The following 18 crystals that contain iron were calculated with MACE-MPA-0 in MACE, and the table gives their shear modulus and Poisson's ratio. Mean atomic masses in the table are derived from the formulae, not from the calculations.

| crystal | structure | shear modulus (GPa) | mean atomic mass (u) | Poisson's ratio |
|---|---|---|---|---|
| FeNiBi2 | Cmmm | 25 | 133.1 | 0.3589 |
| ZnCdFeNi | Pmm2 | 34 | 73.1 | 0.3526 |
| MnFePdSi | F-43m | 49 | 61.3 | 0.3579 |
| ZrFeH2 | Cmmm | 52 | 37.3 | 0.3597 |
| Li2NbFe3O8 | R-3m | 52 | 28.7 | 0.2960 |
| FeCu | I4_1/amd | 55 | 59.7 | 0.3355 |
| Ga4Fe | Im-3m | 64 | 66.9 | 0.2196 |
| MnFePd2 | Pmmm | 64 | 80.9 | 0.3173 |
| Fe2CoNi2 | I4mm | 64 | 57.6 | 0.3299 |
| Ta4Fe4BiSb3 | P-43m | 64 | 126.8 | 0.3657 |
| GaFe3N | Pm-3m | 72 | 50.3 | 0.3195 |
| MnFeNiPt | Cmmm | 72 | 91.1 | 0.2998 |
| Fe4Ni | I4/m | 76 | 56.4 | 0.3182 |
| FeNi2 | CdI2 type | 84 | 57.7 | 0.2994 |
| MnFeCoNi | P2/m | 92 | 57.1 | 0.2417 |
| FeCoPt2 | Pmmm | 95 | 126.2 | 0.3063 |
| MnFe2Co2Ni7 | P-4m2 | 100 | 57.9 | 0.2783 |
| FeCo4Ni3 | P-4m2 | 101 | 58.5 | 0.2809 |

In general, the Poisson's ratio is lower where the shear modulus is higher. The relation is a tendency, not a rule. FeCoPt2 and Ga4Fe do not follow this tendency. FeCoPt2 has the higher shear modulus (95 GPa against 64 GPa), but its Poisson's ratio (0.3063) is higher than that of Ga4Fe (0.2196). Another case: with shear modulus values of 72 GPa for GaFe3N and 52 GPa for Li2NbFe3O8, GaFe3N has the higher shear modulus, while its Poisson's ratio of 0.3195 is higher than the value of 0.2960 found for Li2NbFe3O8. The highest Poisson's ratio in the table belongs to Ta4Fe4BiSb3 (0.3657), the lowest to Ga4Fe (0.2196). A mean Poisson's ratio of 0.2874 is found for the 5 crystals that contain cobalt, and one of 0.3231 for the rest.